This table collects 11 crystals that contain hafnium together with their band gap and formation energy. The values come from calculations with PBE, run in Quantum ESPRESSO 7.5. The mean atomic mass in the table is not a result of the calculations. It follows directly from the chemical formula. These results don't tell us which crystals can be made in practice. Some of the crystals here exist only on paper.

```
crystal,band gap (eV),mean atomic mass (u),formation energy (eV/atom)
Hf4CS2N (P-31m),0.000,100.5,-1.4342
Hf3TiSi8 (C222),0.000,67.3,-0.5042
HfTiTaN3 (Imm2),0.000,74.9,-1.4598
HfTi4Ta5Si6 (Amm2),0.000,90.2,-0.6800
HfMoPb3O7 (I4mm),0.000,84.0,-1.8133
Y2Hf2InN5 (R-3m),0.648,72.0,-1.3776
Hf3TiO8 (Cmmm),1.724,59.3,-3.2102
ZrHfTi2O8 (P422),2.925,41.1,-3.2183
HfSi2SnO8 (P3),3.389,40.1,-2.4531
Sr2ZrHfO6 (P4/m),3.499,54.1,-3.3265
Li2HfO3 (C2/c),4.482,40.1,-2.8146
```

We can split the table into two groups: 6 crystals that contain oxygen, with a mean band gap of 2.670 eV, and the rest, with a mean of 0.130 eV. Crystals with a higher mean atomic mass mostly have a smaller band gap. The trend is not followed by Y2Hf2InN5 and Hf3TiSi8. The mean atomic mass of Y2Hf2InN5 is higher (72.0 u, against 67.3 u for Hf3TiSi8), while the band gap of Y2Hf2InN5, at 0.648 eV, is larger than the 0.000 eV of Hf3TiSi8.